## Table of entropy at 298 K and maximum zone-centre phonon frequency without LO shift across crystals with the half-Heusler structure

This memo covers 14 crystals with the half-Heusler structure. Their entropy at 298 K and maximum zone-centre phonon frequency without LO shift come from PET-OMAD-S calculations run in UPET and are given in the table that follows.

| crystal | entropy at 298 K (J/(K·mol of atoms)) | max. phonon at Γ, no LO shift (cm⁻¹) |
|---|---|---|
| VCoSi | 20.2 | 365.9 |
| NbFeSb | 29.2 | 256.7 |
| LiCdP | 29.8 | 289.4 |
| TiPdGe | 30.3 | 246.7 |
| TiPtGe | 31.0 | 244.9 |
| PdPtSi | 31.5 | 326.0 |
| NbRuSb | 31.8 | 219.3 |
| ZrCoBi | 33.8 | 219.9 |
| YNiSb | 34.5 | 200.7 |
| LiHgP | 35.0 | 260.9 |
| AlCuAg | 36.3 | 242.7 |
| HfPdSn | 37.6 | 186.2 |
| MgCuBi | 38.9 | 192.5 |
| LiInSn | 39.7 | 220.5 |

Sorting by maximum zone-centre phonon frequency without LO shift and by entropy at 298 K gives broadly opposite orders, since crystals with a higher maximum zone-centre phonon frequency without LO shift tend to have a lower entropy at 298 K. A counterexample: PdPtSi (maximum zone-centre phonon frequency without LO shift 326.0 cm⁻¹, entropy at 298 K 31.5 J/(K·mol of atoms)) and NbFeSb (maximum zone-centre phonon frequency without LO shift 256.7 cm⁻¹, entropy at 298 K 29.2 J/(K·mol of atoms)). The maximum zone-centre phonon frequency without LO shift of PdPtSi is higher, yet its entropy at 298 K is higher. The highest maximum zone-centre phonon frequency without LO shift in the table belongs to VCoSi, and the lowest maximum zone-centre phonon frequency without LO shift belongs to HfPdSn. With almost equal maximum zone-centre phonon frequency without LO shift, 219.3 cm⁻¹ for NbRuSb and 220.5 cm⁻¹ for LiInSn, the two crystals still differ clearly in entropy at 298 K, at 31.8 J/(K·mol of atoms) and 39.7 J/(K·mol of atoms).